### Calculated band gap and volume per atom of crystals of space group P2/m that contain oxygen

The table below lists the band gap and volume per atom of 15 crystals of space group P2/m that contain oxygen, all calculated with r2SCAN in VASP 6.6.1.

| crystal | band gap (eV) | volume per atom (Å³) |
|---|---|---|
| HfSiGe2O8 | 2.55 | 9.690 |
| IrRuMo2O8 | 0.00 | 10.933 |
| GaCd4AgO6 | 0.00 | 12.609 |
| TiCu3O4 | 0.40 | 11.489 |
| Co2CuPdO4 | 0.00 | 10.035 |
| HfTiO | 0.00 | 13.728 |
| Hf3TiO8 | 2.73 | 11.907 |
| HfGe3O8 | 2.25 | 10.100 |
| TiV3O8 | 0.00 | 9.967 |
| Si3SnO8 | 3.91 | 8.806 |
| LaScAg2O4 | 2.80 | 16.468 |
| Cu7AuO4 | 0.62 | 13.432 |
| Bi4S3O3 | 0.79 | 20.799 |
| Hf3NbO8 | 0.00 | 12.284 |
| WMo3O8 | 0.00 | 11.002 |

For Co2CuPdO4 and HfGe3O8, the volume per atom takes almost the same value (10.035 Å³ and 10.100 Å³), whereas the band gap clearly does not (0.00 eV and 2.25 eV). Neither a rising nor a falling tendency of the band gap with the volume per atom can be made out in these data.